Calculated elastic constant C12, shear modulus and elastic constant C13 of crystals of space group R-3m

For 9 crystals of space group R-3m, the elastic constant C12, shear modulus and elastic constant C13 were calculated with PBEsol. The calculations were run in VASP, and the results are collected in the table below.

```
crystal    C12 (GPa)  shear modulus (GPa)  C13 (GPa)
BaPbF6            40                 19.8       28.3
CdPbSe2           46                 24.7       49.0
Pb2TeS            27                 29.1       40.2
KLuF4             54                 32.3       32.8
LiCoSe2           50                 33.4       35.0
Sb4C3             52                 39.3       19.9
Lu2C              53                 39.9       24.0
AlGaAu2O4        102                 66.7      112.0
Hf3Ge3N8         127                117.5      125.2
```

The shear modulus ranges from 19.8 GPa for BaPbF6 to 117.5 GPa for Hf3Ge3N8. Crystals with a higher shear modulus tend to have a higher elastic constant C12 as well. Sb4C3 and KLuF4 run against this tendency. Sb4C3 has the higher shear modulus (39.3 GPa against 32.3 GPa), yet its elastic constant C12 is lower (52 GPa against 54 GPa). The mean shear modulus is 24.5 GPa for the 3 crystals that contain lead. It is 54.9 GPa for all other crystals in the table.